Calculations with SevenNet-0+D3(BJ) in SevenNet give the density, mean nearest-neighbour distance and formation energy of the 11 crystals of space group C2 shown in the table.

```json
[
  {"crystal": "Si3GeO8", "density (g/cm³)": 2.8, "mean nearest-neighbour distance (Å)": 1.6383, "formation energy (eV/atom)": -2.5585},
  {"crystal": "ZnHg2Se3", "density (g/cm³)": 7.9, "mean nearest-neighbour distance (Å)": 2.5182, "formation energy (eV/atom)": -0.2943},
  {"crystal": "Ga3AsP2O12", "density (g/cm³)": 3.7, "mean nearest-neighbour distance (Å)": 1.6406, "formation energy (eV/atom)": -1.9672},
  {"crystal": "Al3Ga4As7", "density (g/cm³)": 4.6, "mean nearest-neighbour distance (Å)": 2.4508, "formation energy (eV/atom)": -0.3719},
  {"crystal": "Zn6Te5Se", "density (g/cm³)": 5.6, "mean nearest-neighbour distance (Å)": 2.5668, "formation energy (eV/atom)": -0.4353},
  {"crystal": "Si3SnO8", "density (g/cm³)": 3.1, "mean nearest-neighbour distance (Å)": 1.6566, "formation energy (eV/atom)": -2.4842},
  {"crystal": "BaTi2O5", "density (g/cm³)": 5.1, "mean nearest-neighbour distance (Å)": 1.9606, "formation energy (eV/atom)": -3.1959},
  {"crystal": "Si2GeSnO8", "density (g/cm³)": 3.5, "mean nearest-neighbour distance (Å)": 1.6726, "formation energy (eV/atom)": -2.1880},
  {"crystal": "TiSi2O6", "density (g/cm³)": 2.5, "mean nearest-neighbour distance (Å)": 1.6495, "formation energy (eV/atom)": -2.8959},
  {"crystal": "TiSi3O8", "density (g/cm³)": 2.1, "mean nearest-neighbour distance (Å)": 1.6413, "formation energy (eV/atom)": -2.8630},
  {"crystal": "Cs2GePbO4", "density (g/cm³)": 5.3, "mean nearest-neighbour distance (Å)": 2.1777, "formation energy (eV/atom)": -1.5712}
]
```

Of the crystals listed, Zn6Te5Se has the largest mean nearest-neighbour distance (2.5668 Å) and Si3GeO8 the smallest mean nearest-neighbour distance (1.6383 Å). Crystals with a larger mean nearest-neighbour distance generally have a higher density. Si3SnO8 departs from this: its mean nearest-neighbour distance is larger than that of Ga3AsP2O12 (1.6566 Å against 1.6406 Å), yet its density is lower (3.1 g/cm³ against 3.7 g/cm³).